### Mean nearest-neighbour distance and maximum zone-centre phonon frequency without LO shift of crystals that contain selenium

For 10 crystals that contain selenium, the mean nearest-neighbour distance and maximum zone-centre phonon frequency without LO shift were computed at the MACE-MPA-0 level in MACE and are listed here.

```
crystal	mean nearest-neighbour distance (Å)	max. phonon at Γ, no LO shift (cm⁻¹)
SiSnSe4 (F-43m)	2.34	309.8
KInSeO (Pmm2)	2.38	370.3
CuGeSbSe (R3m)	2.47	240.8
Mg5TeSeS3 (Imm2)	2.54	367.1
HfTiSe4 (P-4m2)	2.60	216.6
MoSnSe4 (Imma)	2.61	188.6
Mn2TeSe (P3m1)	2.62	199.4
Li3SeS2 (P4/mmm)	2.68	260.2
Mg2CdSnSe4 (P4/mmm)	2.82	200.1
GaSbTe2Se (Imm2)	2.97	138.0
```

In most cases, the crystals with the higher maximum zone-centre phonon frequency without LO shift showed the smaller mean nearest-neighbour distance. Comparing Li3SeS2 with HfTiSe4 gave an exception. Li3SeS2 had a higher maximum zone-centre phonon frequency without LO shift, 260.2 cm⁻¹ against 216.6 cm⁻¹, and still a mean nearest-neighbour distance that was larger, 2.68 Å against 2.60 Å. The largest mean nearest-neighbour distance in the table was found for GaSbTe2Se, at 2.97 Å. The smallest mean nearest-neighbour distance was that of SiSnSe4, at 2.34 Å.